Computed lattice parameter a, effective electron mass and band gap: crystals with the cubic perovskite structure

We calculated the lattice parameter a, effective electron mass and band gap for 7 crystals with the cubic perovskite structure and collected the results in the table below. The method was vdW-DF-cx, and the program was SIESTA. Unlike the other columns, the mean atomic mass needed no calculation. We worked it out from the formula.

```
crystal  mean atomic mass (u)  a (Å)  electron mass (mₑ)  band gap (eV)
BaTiO3                     47   3.99               0.561           1.77
BaZrO3                     55   4.20               0.480           3.09
KPbCl3                     71   5.57               0.246           1.88
CsPbF3                     79   4.85               0.426           2.86
CsPbCl3                    89   5.67               0.262           2.03
CsPbBr3                   116   5.92               0.202           1.61
CsPbI3                    144   6.29               0.154           1.28
```

As a rule, a larger effective electron mass went along with a smaller lattice parameter a in this table. The rule was a tendency, and it had exceptions. The trend breaks for CsPbCl3 and KPbCl3. Although the effective electron mass of CsPbCl3 is larger (0.262 mₑ, compared with 0.246 mₑ for KPbCl3), the lattice parameter a of CsPbCl3 is larger (5.67 Å, compared with 5.57 Å).

The largest lattice parameter a in the table belonged to CsPbI3, with 6.29 Å, and the smallest to BaTiO3, with 3.99 Å. For the series CsPbF3 4.85 Å, CsPbCl3 5.67 Å, CsPbBr3 5.92 Å, CsPbI3 6.29 Å, we replaced one element by the next one down its group. The lattice parameter a went up at every step.